Point defects in crystals that contain cadmium: change in volume per atom and distance to the site's neighbours

Each row is one of 9 point defects in crystals that contain cadmium. The columns give the change in volume per atom and distance to the site's neighbours. These are calculated values (PBE, SIESTA).

\begin{tabular}{lrrrr}
\hline
crystal & crystal structure & defect & change in volume (\%) & mean distance to neighbours (Å) \\
\hline
Cd6SnSb & P4/mmm & 4.17\% Pb & 1.402 & 3.3077 \\
CdO & rock salt & F-doped, cell of 32 atoms & 1.180 & 2.4790 \\
MgCd2S3 & Pmn2\_1 & 16.7\% Sb & 4.648 & 2.8588 \\
CdS2 & Pa-3 & 6.25\% Cl & 1.130 & 2.7440 \\
ZnCdSeS & P3m1 & Cl-doped, cell of 32 atoms & 1.717 & 2.6966 \\
CsCdF3 & cubic perovskite & Ba-doped, cell of 40 atoms & 0.967 & 2.9550 \\
CdHClO & P6\_3mc & N-doped, cell of 32 atoms & 0.359 & 1.0522 \\
Cd5HgTe3S3 & P3m1 & 16.7\% Bi & 0.301 & 2.9515 \\
ZnCdO2 & P3m1 & 12.5\% N, −2.4\% biaxial strain in the (0001) plane & 0.540 & 2.1209 \\
\hline
\end{tabular}

In this table, change in volume per atom and distance to the site's neighbours show no clear relation. MgCd2S3 with 16.7% Sb has the largest change in volume per atom in the table, with 4.648 %. Cd5HgTe3S3 with 16.7% Bi has the smallest change in volume per atom, with 0.301 %.